For 8 crystals of two elements, the density, formation energy and mean nearest-neighbour distance shown below come from calculations with r2SCAN, run in VASP. The column for mean atomic mass is the exception here: it is read off the formula, not computed.

```
crystal            density (g/cm³)  formation energy (eV/atom)  mean atomic mass (u)  mean nearest-neighbour distance (Å)
VIr3 (Cu3Au type)            18.75                       -0.54                   157                                 2.70
Al2Ru (P4/mmm)                5.15                       -0.56                    52                                 2.53
Ga2Cu (P4/mmm)                7.39                       -0.08                    68                                 2.51
NiCu5 (C2/m)                  9.25                        0.01                    63                                 2.51
Re3Pb (P4mm)                 17.66                        0.98                   191                                 2.59
Sb3Te4 (P6_3/m)               5.99                        0.06                   125                                 3.01
MgAl2 (Cmmm)                  2.44                        0.01                    26                                 2.89
Si5Ge (P2_1/m)                2.88                        0.01                    36                                 2.36
```

Where the density is higher, the mean atomic mass is mostly higher too. Not every pair fits. With a density of 9.25 g/cm³, NiCu5 is ahead of Sb3Te4 at 5.99 g/cm³, but its mean atomic mass of 63 u is lower than the 125 u of Sb3Te4. Why would Sb3Te4 be less dense than NiCu5 when its atoms are heavier? Its volume per atom is 34.678 Å³, against 11.260 Å³ for NiCu5, and that accounts for the difference. Looking at density alone, VIr3 leads with 18.75 g/cm³, and MgAl2 trails with 2.44 g/cm³.